The linear thermal expansion coefficient at 300 K, elastic constant C13, heat capacity at 300 K and entropy at 298 K shown below for 21 crystals of two elements were calculated with PET-OMAD-S, with every run done in UPET 0.3.1.

<table>
<tr><th>crystal</th><th>structure</th><th>linear thermal expansion at 300 K (×10⁻⁶/K)</th><th>C13 (GPa)</th><th>isobaric heat capacity at 300 K (J/(K·mol of atoms))</th><th>entropy at 298 K (J/(K·mol of atoms))</th></tr>
<tr><td>MoP</td><td>WC type</td><td>6</td><td>186</td><td>21</td><td>21.00</td></tr>
<tr><td>AgRu3</td><td>P4/mmm</td><td>10</td><td>168</td><td>24</td><td>32.98</td></tr>
<tr><td>AlRh</td><td>NiAs type</td><td>10</td><td>156</td><td>23</td><td>27.66</td></tr>
<tr><td>NbN</td><td>WC type</td><td>5</td><td>156</td><td>19</td><td>15.46</td></tr>
<tr><td>TlPd3</td><td>I4/mmm</td><td>13</td><td>146</td><td>25</td><td>40.31</td></tr>
<tr><td>ZrB2</td><td>P6/mmm</td><td>6</td><td>129</td><td>17</td><td>12.74</td></tr>
<tr><td>TiAs</td><td>NiAs type</td><td>12</td><td>126</td><td>23</td><td>28.79</td></tr>
<tr><td>TaSi2</td><td>I4/mmm</td><td>8</td><td>116</td><td>23</td><td>25.16</td></tr>
<tr><td>PdS</td><td>P4_2/mmc</td><td>9</td><td>113</td><td>22</td><td>28.36</td></tr>
<tr><td>V2Al</td><td>I4/mmm</td><td>7</td><td>96</td><td>23</td><td>25.14</td></tr>
<tr><td>Si5C</td><td>I-4m2</td><td>1</td><td>83</td><td>19</td><td>17.70</td></tr>
<tr><td>Ni3S2</td><td>R32</td><td>10</td><td>82</td><td>22</td><td>24.18</td></tr>
<tr><td>Al3Ag</td><td>R-3m</td><td>21</td><td>73</td><td>24</td><td>30.53</td></tr>
<tr><td>TaGa3</td><td>I4/mmm</td><td>17</td><td>68</td><td>25</td><td>36.12</td></tr>
<tr><td>Al3Cu</td><td>I4/mmm</td><td>15</td><td>59</td><td>24</td><td>32.14</td></tr>
<tr><td>Si5Ge3</td><td>P-4m2</td><td>4</td><td>57</td><td>21</td><td>24.49</td></tr>
<tr><td>HfCd</td><td>P4/nmm</td><td>17</td><td>57</td><td>25</td><td>43.78</td></tr>
<tr><td>Al3Co</td><td>P4/mmm</td><td>17</td><td>54</td><td>23</td><td>24.39</td></tr>
<tr><td>Si3Ge</td><td>P3m1</td><td>2</td><td>38</td><td>21</td><td>23.54</td></tr>
<tr><td>Si2Sn</td><td>P3m1</td><td>3</td><td>36</td><td>22</td><td>28.58</td></tr>
<tr><td>SrGa4</td><td>Fmmm</td><td>25</td><td>36</td><td>25</td><td>40.46</td></tr>
</table>

The entropy at 298 K and the elastic constant C13 appear to vary independently here. With almost equal entropy at 298 K, 28.36 J/(K·mol of atoms) for PdS and 28.58 J/(K·mol of atoms) for Si2Sn, the two crystals still differ clearly in elastic constant C13: 113 GPa and 36 GPa.